Calculations with SCAN in VASP have given us the effective electron mass and effective hole mass of 14 crystals of space group Cm, which are set out in the table below. We took the crystal structures as relaxed earlier with r2SCAN.

| crystal | electron mass (mₑ) | hole mass (mₑ) |
|---|---|---|
| AlGa2SbAs2 | 0.1 | 0.12 |
| Al3Sb2As | 0.1 | 0.21 |
| Ge3Sb2Te3Se3 | 0.2 | 0.21 |
| Al2Ga4SbAs3P2 | 0.1 | 0.21 |
| AlGa2In3P6 | 0.1 | 0.22 |
| Ge5SnC6 | 0.3 | 0.35 |
| Si2Ge3SnC6 | 0.3 | 0.41 |
| Si4GeSnC6 | 0.3 | 0.47 |
| GaAl3N4 | 0.3 | 0.65 |
| Al3InN4 | 0.3 | 0.69 |
| Si2Sn2SO7 | 0.3 | 1.10 |
| CaMgMo2N6 | 0.8 | 1.14 |
| Zr2Si2SO7 | 1.9 | 1.57 |
| HfGa2MoO8 | 2.2 | 3.89 |

The table suggests that a larger effective hole mass goes, more often than not, with a larger effective electron mass. This tendency does not hold everywhere. AlGa2In3P6 has a larger effective hole mass than Ge3Sb2Te3Se3 (0.22 mₑ against 0.21 mₑ), yet its effective electron mass of 0.1 mₑ is smaller than the 0.2 mₑ of Ge3Sb2Te3Se3.

On average, the effective hole mass is 2.19 mₑ among the 3 crystals that contain oxygen, compared with 0.43 mₑ among the rest of the table. The largest effective hole mass in the table belongs to HfGa2MoO8 (3.89 mₑ), and the smallest to AlGa2SbAs2 (0.12 mₑ).